Each row of the table is one of 10 crystals that contain barium. The columns give volume per atom, effective electron mass and minimum direct gap, calculated with PBE and the program Quantum ESPRESSO 7.5.

\begin{tabular}{lrrrr}
\hline
crystal & structure & volume per atom (Å³) & electron mass (mₑ) & minimum direct gap (eV) \\
\hline
BaCa2Ti3O9 & Cmmm & 12.2 & 0.585 & 2.065 \\
BaSr2Ti3O9 & P-3m1 & 12.4 & 0.593 & 2.023 \\
BaSr2Ti3O9 & Cmmm & 12.5 & 0.592 & 2.028 \\
BaTiO3 & P4mm & 13.4 & 0.661 & 2.385 \\
Ba2SbPO6 & Fm-3m & 13.6 & 0.381 & 2.557 \\
BaNaGaF6 & P312 & 16.8 & 0.575 & 6.047 \\
Ba3SrO4 & Pm-3m & 20.9 & 0.515 & 2.194 \\
Rb2BaZnF6 & P4/mmm & 21.4 & 0.579 & 4.074 \\
Ba3ZnP2S & P4/mmm & 33.8 & 0.445 & 0.862 \\
KBaI3 & Pnma & 51.1 & 0.334 & 3.886 \\
\hline
\end{tabular}

Compare any two crystals in the table. In most cases, the one with the larger volume per atom has the smaller effective electron mass. An example against the trend is BaTiO3 compared with BaCa2Ti3O9. With 13.4 Å³ against 12.2 Å³, BaTiO3 has the larger volume per atom. Its effective electron mass, however, is larger: 0.661 mₑ against 0.585 mₑ. Look at the column for the volume per atom. Its largest entry, 51.1 Å³, is that of KBaI3. Its smallest entry, 12.2 Å³, is that of BaCa2Ti3O9. Of the crystals in the table, 6 contain oxygen. Their average volume per atom is 14.2 Å³. For the remaining crystals the average is 30.8 Å³.